# Calculated elastic constant C33, Poisson's ratio and maximum zone-centre phonon frequency without LO shift of crystals that contain silicon

In the table, 13 crystals that contain silicon are given with their elastic constant C33, Poisson's ratio and maximum zone-centre phonon frequency without LO shift, which were obtained from PET-OMAD-S calculations in UPET 0.3.1.

| crystal | structure | C33 (GPa) | Poisson's ratio | max. phonon at Γ, no LO shift (cm⁻¹) |
|---|---|---|---|---|
| La2Sc2SiSn | I4mm | 122.8 | 0.32 | 247 |
| Si14GeC | P-42m | 151.5 | 0.26 | 618 |
| ZnCu2SiSe4 | I-42m | 95.0 | 0.32 | 400 |
| HfPtRuSi2 | I-4m2 | 358.0 | 0.30 | 581 |
| Hf2SiC | R-3m | 250.4 | 0.29 | 589 |
| SrSi2 | R-3m | 120.5 | 0.21 | 393 |
| CdSiAs2 | I-42d | 86.5 | 0.29 | 378 |
| InAg6Si | P4/mmm | 120.8 | 0.41 | 193 |
| Si3GeC2 | I-4m2 | 248.1 | 0.28 | 734 |
| V2SiC | P4/mmm | 422.3 | 0.28 | 563 |
| TaSi2C3 | I-4m2 | 335.8 | 0.33 | 804 |
| La2Y2Si3 | P-6m2 | 76.2 | 0.40 | 308 |
| LaAlSi | I4_1md | 150.5 | 0.26 | 412 |

Among the listed crystals, the maximum zone-centre phonon frequency without LO shift is highest for TaSi2C3, at 804 cm⁻¹, and lowest for InAg6Si, at 193 cm⁻¹. When the crystals are compared by maximum zone-centre phonon frequency without LO shift, those with the higher values are mostly found to have a higher elastic constant C33 too.

Si3GeC2 and V2SiC go against this. Although the maximum zone-centre phonon frequency without LO shift of Si3GeC2 (734 cm⁻¹) is higher than that of V2SiC (563 cm⁻¹), a lower elastic constant C33 is obtained for Si3GeC2: 248.1 GPa against 422.3 GPa. The mean maximum zone-centre phonon frequency without LO shift is 662 cm⁻¹ for the 5 crystals that contain carbon and 364 cm⁻¹ for all others.